This table collects the calculated degree of spin polarisation near the Fermi level, maximum atomic spin moment and Fermi velocity of 6 crystals that contain bismuth. All values come from PBEsol calculations carried out in FLEUR MaX-R8.1. The geometries were taken from an earlier relaxation with PBE.

```
crystal     structure  degree of spin polarisation (%)  max. spin moment of an atom (μB)  mean Fermi velocity (×10⁵ m/s)
NbMnBi2         P-3m1                             13.6                              3.61                            2.78
TiCo2Bi       Heusler                             64.4                              0.88                            1.41
VMnBi2          P-3m1                             45.9                              3.42                            2.63
LiCeBi   half-Heusler                             82.1                              1.11                            0.94
DyPtBi   half-Heusler                             92.8                              4.76                            0.53
Mn2BiSb         P-6m2                              0.2                              3.47                            5.06
```

Of the crystals listed, DyPtBi has the highest degree of spin polarisation near the Fermi level (92.8 %) and Mn2BiSb the lowest degree of spin polarisation near the Fermi level (0.2 %). The order of the crystals by Fermi velocity is the exact reverse of their order by degree of spin polarisation near the Fermi level, without exception. Of the crystals listed, 3 contain manganese. Their mean degree of spin polarisation near the Fermi level is 19.9 %, compared with 79.8 % for the others.